# Crystals that contain oxygen: effective electron mass, minimum optical phonon frequency and effective hole mass

The table lists the effective electron mass, minimum optical phonon frequency and effective hole mass of 20 crystals that contain oxygen. All values were calculated with PBEsol in Quantum ESPRESSO.

| crystal | structure | electron mass (mₑ) | min. optical phonon at Γ (cm⁻¹) | hole mass (mₑ) |
|---|---|---|---|---|
| Li3BrO | Pm-3m | 0.390 | 164.1 | 1.02 |
| Sc2ZnO4 | spinel | 0.433 | 110.2 | 0.94 |
| SrLaInO4 | I4mm | 0.689 | −96.6 | 0.69 |
| MgAs2O6 | P4_2/mnm | 0.280 | 97.0 | 1.54 |
| YTaO4 | P2_1 | 1.396 | 123.4 | 1.88 |
| BaZrAl2O6 | P4/mmm | 0.584 | −254.7 | 1.95 |
| Si3GeO8 | Pmmm | 0.433 | 192.2 | 1.26 |
| HfGeO4 | P-42_1m | 0.414 | 91.0 | 1.89 |
| YAsO3 | R3m | 0.934 | 131.0 | 2.28 |
| SrLaGaO4 | I4mm | 0.639 | 92.8 | 2.26 |
| BaSrO4 | I422 | 0.592 | 93.6 | 1.26 |
| Ge3SnO8 | Immm | 0.208 | 122.7 | 1.33 |
| CsBrO3 | R3m | 0.898 | 70.3 | 1.86 |
| CaH12Br2O6 | P321 | 0.404 | 63.1 | 1.31 |
| CuAgO | Cmme | 0.732 | 29.9 | 0.22 |
| LiGaSiO4 | C2/m | 0.416 | 91.9 | 1.65 |
| SrHfO3 | I4/mcm | 0.628 | −80.2 | 2.36 |
| Ca2TiPbO6 | Fm-3m | 0.389 | −239.5 | 1.13 |
| Sr2CaO3 | P-3m1 | 0.518 | 98.9 | 0.82 |
| MgZn3O4 | P3m1 | 0.199 | 70.5 | 0.63 |

Effective electron mass and minimum optical phonon frequency show no clear relation in this table. Of all crystals listed, Si3GeO8 has the highest minimum optical phonon frequency (192.2 cm⁻¹). BaZrAl2O6 has the lowest minimum optical phonon frequency (−254.7 cm⁻¹).

In the table of phonon frequencies, imaginary frequencies are listed as negative numbers. Where such a value appears, the structure is not stable as given.